## Calculated formation energy and net spin moment per atom for crystals that contain cadmium

We calculated the formation energy and net spin moment per atom of 6 crystals that contain cadmium. The method was HSE06. The program was the unnamed code. The results are collected in the table below. One column is different from the others. The mean atomic mass comes from the formula, not from the calculations.

| crystal | structure | formation energy (eV/atom) | mean atomic mass (u) | net moment per atom (μB) |
|---|---|---|---|---|
| La2MnCdO6 | R-3 | -2.531 | 54.12 | 0.30 |
| La2MnCdO6 | R3 | -2.469 | 54.12 | 0.30 |
| MnAlCdAgO4 | I-4 | -1.709 | 45.77 | 0.62 |
| Mn3CdTe4 | P-43m | -0.688 | 98.45 | 1.88 |
| MnCd3Te4 | P-43m | -0.633 | 112.82 | 0.62 |
| Mn2CdReGe2 | Cccm | 0.164 | 92.29 | 1.25 |

Now compare the formation energy with the net spin moment per atom. Crystals with a higher formation energy mostly have a larger net spin moment per atom as well. This is a tendency, not a strict rule. Here is one exception. The formation energy of MnCd3Te4 is -0.633 eV/atom, and that of Mn3CdTe4 is -0.688 eV/atom. So MnCd3Te4 has the higher formation energy. But the net spin moment per atom of MnCd3Te4 is smaller: 0.62 μB, compared with 1.88 μB for Mn3CdTe4. Let us start with the formation energy. Mn2CdReGe2 has the highest formation energy in the table, at 0.164 eV/atom. La2MnCdO6 (R-3) has the lowest, at -2.531 eV/atom.